For 7 crystals of three elements we calculated the elastic constant C12, elastic constant C13, shear modulus and maximum zone-centre phonon frequency without LO shift with SevenNet-l3i5+D3(BJ), using SevenNet, and the results are collected in the following table.

| crystal | structure | C12 (GPa) | C13 (GPa) | shear modulus (GPa) | max. phonon at Γ, no LO shift (cm⁻¹) |
|---|---|---|---|---|---|
| GePbBr6 | P312 | 12 | 4.3 | 3.04 | 217.03 |
| Ga4Se3S | P3m1 | 38 | 13.4 | 14.32 | 300.32 |
| Li3AgBr4 | R-3m | 22 | 23.8 | 13.82 | 331.08 |
| Al5AsP4 | R3m | 67 | 53.6 | 39.37 | 441.08 |
| Mg2GeO4 | P-3m1 | 71 | 63.3 | 64.74 | 768.98 |
| LuScO3 | R-3c | 207 | 72.4 | 40.73 | 631.51 |
| HfSiC2 | P6_3mc | 123 | 105.8 | 51.73 | 800.75 |

Of the crystals in the table, Mg2GeO4 has the highest shear modulus, at 64.74 GPa, and GePbBr6 has the lowest shear modulus, at 3.04 GPa. The shear modulus and the maximum zone-centre phonon frequency without LO shift mostly rise together here. Not every pair fits. Ga4Se3S has a shear modulus of 14.32 GPa and Li3AgBr4 one of 13.82 GPa, so the shear modulus of Ga4Se3S is higher, but the maximum zone-centre phonon frequency without LO shift of Ga4Se3S is lower: 300.32 cm⁻¹, compared with 331.08 cm⁻¹ for Li3AgBr4.